## Computed values for crystals of space group Cm: Young's modulus, formation energy, maximum zone-centre phonon frequency without LO shift and longitudinal speed of sound

This table gives 16 crystals of space group Cm and their Young's modulus, formation energy, maximum zone-centre phonon frequency without LO shift and longitudinal speed of sound. All values come from SevenNet-l3i5 calculations run in SevenNet.

```
crystal      Young's modulus (GPa)  formation energy (eV/atom)  max. phonon at Γ, no LO shift (cm⁻¹)  longitudinal speed of sound (km/s)
Mg2Cd3Te4Se                  33.21                       -0.68                                   244                                3.29
Cd2Cu2SeS3                   33.35                       -0.32                                   288                                3.88
InB4Sb5                      91.36                        0.40                                   535                                4.30
HfSi5Ge6                     66.49                        0.11                                   397                                4.52
Al5CuPt                      84.53                       -0.40                                   362                                5.02
Al3BiO6                      85.67                       -2.37                                   753                                5.15
TaW3Si5                     173.59                       -0.30                                   445                                5.24
HfIn2SiO7                   106.85                       -2.38                                   992                                5.28
Si4Ge3SnC2                   88.16                        0.18                                   808                                5.62
W3Si5Ge                     250.86                       -0.28                                   466                                5.87
TaNbP2                      252.66                       -0.97                                   353                                6.19
TaNb2P2C                    252.61                       -0.64                                   511                                6.52
Zr2Si2SO7                   134.28                       -2.70                                   964                                6.54
Sc3InO6                     126.61                       -2.98                                   637                                6.75
Sc2SiGeO7                   157.52                       -2.85                                  1038                                7.82
Al4GaInN6                   239.64                       -0.99                                   750                                8.21
```

The lowest Young's modulus is found for Mg2Cd3Te4Se, with 33.21 GPa. The highest is found for TaNbP2, with 252.66 GPa. The table shows a tendency. The higher the Young's modulus, the higher the longitudinal speed of sound, in most cases. W3Si5Ge goes against this tendency when set beside Sc3InO6. Its Young's modulus is higher (250.86 GPa against 126.61 GPa). Its longitudinal speed of sound is lower (5.87 km/s against 6.75 km/s). Averaged over the 3 crystals that contain tantalum, the Young's modulus is 226.29 GPa. Averaged over the others, it is 115.27 GPa.